Results for titanium-doped crystals: substitution energy and change in volume per atom

The following table holds results for 12 titanium-doped crystals, namely their substitution energy and change in volume per atom. These were computed with HSE06 in the unnamed plane-wave code.

```
crystal    crystal structure                      defect  substitution energy (eV)  change in volume (%)
Mo3Se4                   R-3  Ti-doped, cell of 28 atoms                    -1.939                   1.8
Pd                       fcc  Ti-doped, cell of 27 atoms                    -4.288                  -0.1
Ta2Si                 I4/mcm  Ti-doped, cell of 24 atoms                    -0.244                  -0.3
MoN                  WC type  Ti-doped, cell of 36 atoms                    -3.851                  -0.3
ScZr3Co8                 R3m  Ti-doped, cell of 48 atoms                     0.155                  -0.4
Hf5N4                   R-3m  Ti-doped, cell of 36 atoms                     0.051                  -0.9
ZrPdAs                 P-62m  Ti-doped, cell of 27 atoms                     0.717                  -0.9
Hf4Co7Ge6              Im-3m  Ti-doped, cell of 34 atoms                     0.430                  -0.9
Y4ScAs5                 I4/m  Ti-doped, cell of 40 atoms                     1.735                  -1.1
HfB2                  P6/mmm  Ti-doped, cell of 24 atoms                     0.061                  -1.7
Sc2C               CdI2 type  Ti-doped, cell of 27 atoms                     0.132                  -1.8
InSb                    Cmcm  Ti-doped, cell of 24 atoms                     0.407                  -3.0
```

In this table, a larger change in volume per atom mostly goes along with a lower substitution energy. This does not hold for Ti-doped ZrPdAs and Ti-doped Sc2C. Although Ti-doped ZrPdAs has the larger change in volume per atom of the two (-0.9 % against -1.8 %), its substitution energy is higher, at 0.717 eV against 0.132 eV. The 3 crystals that contain scandium have a mean substitution energy of 0.674 eV, against -0.962 eV for the rest. The two ends of the substitution energy column are Ti-doped Y4ScAs5, whose value of 1.735 eV is the highest, and Ti-doped Pd, whose value of -4.288 eV is the lowest. Defect energies in this workflow are for neutral defects, where atoms are exchanged with the pure elements.